Using PBEsol in VASP 6.6.1, we calculated the formation energy, bulk modulus and mean nearest-neighbour distance of 16 crystals that contain gallium, and the results are listed below.

\begin{tabular}{lrrr}
\hline
crystal & formation energy (eV/atom) & bulk modulus (GPa) & mean nearest-neighbour distance (Å) \\
\hline
Mg4GaCuO6 (P2/m) & -2.2171 & 146 & 2.0019 \\
Zn4Ga2O7 (P6\_3/mmc) & -1.6458 & 165 & 1.9568 \\
GaIn2AsP2 (Imm2) & -0.2498 & 68 & 2.4369 \\
GaIn3Sb2As2 (Pmm2) & -0.1188 & 50 & 2.6172 \\
Ga2InSb3 (Imm2) & -0.0967 & 48 & 2.6727 \\
Al2GaN3 (I4/mmm) & -0.9798 & 253 & 2.0268 \\
GaIn2As3 (I-4m2) & -0.2151 & 59 & 2.5553 \\
Li2Ga2TeSe3 (C2) & -0.8020 & 36 & 2.4671 \\
GaB3Sb2P2 (Cmm2) & 0.1874 & 107 & 2.1323 \\
Al2GaInSb4 (Pm) & -0.0843 & 50 & 2.6766 \\
Al2GaAs2N (I-4m2) & -0.4581 & 94 & 2.2083 \\
V2GaC (R-3m) & -0.5257 & 182 & 2.1743 \\
ZnGa2Se4 (I-4) & -0.6159 & 43 & 2.4269 \\
Al3Ga3AsN5 (P3m1) & -0.7241 & 146 & 1.9618 \\
Ga4InSbAs4 (R3m) & -0.2200 & 61 & 2.4881 \\
GaAlAs2 (Pmn2\_1) & -0.3704 & 71 & 2.4527 \\
\hline
\end{tabular}

A higher formation energy mostly comes with a larger mean nearest-neighbour distance in this table, though not in every case. Exceptions exist. Take GaB3Sb2P2: its formation energy, 0.1874 eV/atom, is higher than that of Li2Ga2TeSe3, −0.8020 eV/atom. Yet its mean nearest-neighbour distance, 2.1323 Å, is smaller than that of Li2Ga2TeSe3, 2.4671 Å.